All entries are calculated values: the distance to the site's neighbours, change in volume per atom and substitution energy of 8 arsenic-doped crystals, computed with SevenNet-0 using SevenNet 0.13.0.

| crystal | crystal structure | defect | mean distance to neighbours (Å) | change in volume (%) | substitution energy (eV) |
|---|---|---|---|---|---|
| Si2N2O | Cmc2_1 | As-doped, cell of 30 atoms | 2.2442 | 2.9 | 7.190 |
| Mg3Nb6O11 | P-3m1 | As-doped, cell of 40 atoms | 2.4951 | 2.3 | 5.574 |
| ZnS | wurtzite | As-doped, cell of 36 atoms | 2.4053 | 1.1 | 1.958 |
| PbS | rock salt | As-doped, cell of 32 atoms | 3.0020 | 0.3 | 1.238 |
| PdPt3Si3Ge | Pm | As-doped, cell of 32 atoms | 2.7407 | 0.8 | 0.467 |
| AlGaPN | P3m1 | As-doped, −1% biaxial strain in the (0001) plane, cell of 32 atoms | 2.4036 | 0.7 | 0.411 |
| CoNiRuGe6 | P3m1 | As-doped, cell of 36 atoms | 2.8269 | -0.9 | -0.271 |
| BaSrSi4 | P2/m | As-doped, cell of 24 atoms | 2.6228 | 1.0 | -0.591 |

Change in volume per atom and distance to the site's neighbours are negatively correlated in this set: crystals whose change in volume per atom is larger mostly have a smaller distance to the site's neighbours. As-doped Mg3Nb6O11 and As-doped AlGaPN run counter to this tendency. With 2.3 %, As-doped Mg3Nb6O11 has a larger change in volume per atom than As-doped AlGaPN with 0.7 %, but a larger distance to the site's neighbours: 2.4951 Å compared with 2.4036 Å. The largest distance to the site's neighbours in the table belongs to As-doped PbS (3.0020 Å), the smallest distance to the site's neighbours to As-doped Si2N2O (2.2442 Å). Only neutral defects are treated, and their energies assume that atoms are exchanged with the pure elements.